## Energy above the bulk, electron affinity and band gap calculated for sheets that contain sulfur

Calculated values of the energy above the bulk, electron affinity and band gap for 14 sheets that contain sulfur are summarized below. The calculations used PBE+D3(BJ) as implemented in VASP 6.6.1.

```
crystal             form  energy above the bulk (J/m²)  electron affinity (eV)  band gap (eV)
PtS2            3 layers                          0.61                     4.8            0.6
WS2             3 layers                          0.59                     4.0            1.2
W4MoS10     single layer                          0.55                     3.8            1.9
Pt3SnSe6S2  single layer                          0.50                     4.5            0.9
Zr2TiSe3S3      2 layers                          0.47                     5.4            0.2
TiS3        single layer                          0.46                     5.1            0.3
MgAu2SiS4   single layer                          0.46                     3.4            1.9
Hf4Se5S3        2 layers                          0.45                     5.1            0.5
Pd3P2S8         2 layers                          0.45                     4.7            1.6
HfS2            5 layers                          0.43                     5.2            1.0
ZrTi2SnS8       2 layers                          0.43                     5.9            0.3
GeS2            3 layers                          0.33                     4.4            1.2
SiS2        single layer                          0.31                     3.8            1.7
P2S3        single layer                          0.29                     3.4            2.2
```

The electron affinity and the band gap broadly move in opposite directions: a larger electron affinity usually goes with a smaller band gap. Compared with PtS2, HfS2 has a larger electron affinity (5.2 eV versus 4.8 eV) but a band gap that is larger (1.0 eV versus 0.6 eV), contrary to the general tendency. Taking only the 3 crystals that contain titanium, the mean electron affinity comes to 5.5 eV. Over all other entries it is 4.3 eV.